# Calculated formation energy and density of states near the Fermi level of crystals of space group C2/m

Calculated formation energy and density of states near the Fermi level (method PBEsol, code VASP) are tabulated for 14 crystals of space group C2/m. No calculation is involved in the mean atomic mass. It is fixed by the formula.

| crystal | formation energy (eV/atom) | mean atomic mass (u) | DOS within 0.2 eV of the Fermi level (states/eV per atom) |
|---|---|---|---|
| CrMoB8 | -0.2586 | 23.4 | 0.1 |
| Li4MgPbO4 | -1.7464 | 32.3 | 0.1 |
| Hf2TaNb2C5 | -0.8292 | 78.4 | 0.3 |
| TiTaAl6 | -0.3718 | 48.8 | 0.3 |
| Ti3CrN4 | -1.6054 | 31.5 | 0.4 |
| Ta2NbW2C5 | -0.3309 | 88.3 | 0.4 |
| Au3Pt | 0.0261 | 196.5 | 0.4 |
| PtGe3Te2Se2 | -0.1018 | 103.3 | 0.4 |
| TiMo3C4 | -0.2417 | 48.0 | 0.4 |
| Ni3Sb4 | -0.1896 | 94.7 | 0.5 |
| RuGe | -0.1196 | 86.8 | 0.7 |
| KSrFe4As4 | -0.4419 | 65.0 | 0.8 |
| Ti3Sn2Sb2 | -0.2590 | 89.2 | 0.9 |
| Co2PtIr | 0.0380 | 126.3 | 1.3 |

The formation energy ranges from -1.7464 eV/atom for Li4MgPbO4 to 0.0380 eV/atom for Co2PtIr. A higher formation energy mostly goes with a higher mean atomic mass. Compare CrMoB8 and Hf2TaNb2C5: formation energy -0.2586 eV/atom and -0.8292 eV/atom, mean atomic mass 23.4 u and 78.4 u. Despite the higher formation energy, CrMoB8 has the lower mean atomic mass. Splitting the table into the 3 crystals that contain platinum and the rest gives mean formation energies of -0.0126 eV/atom and -0.5813 eV/atom.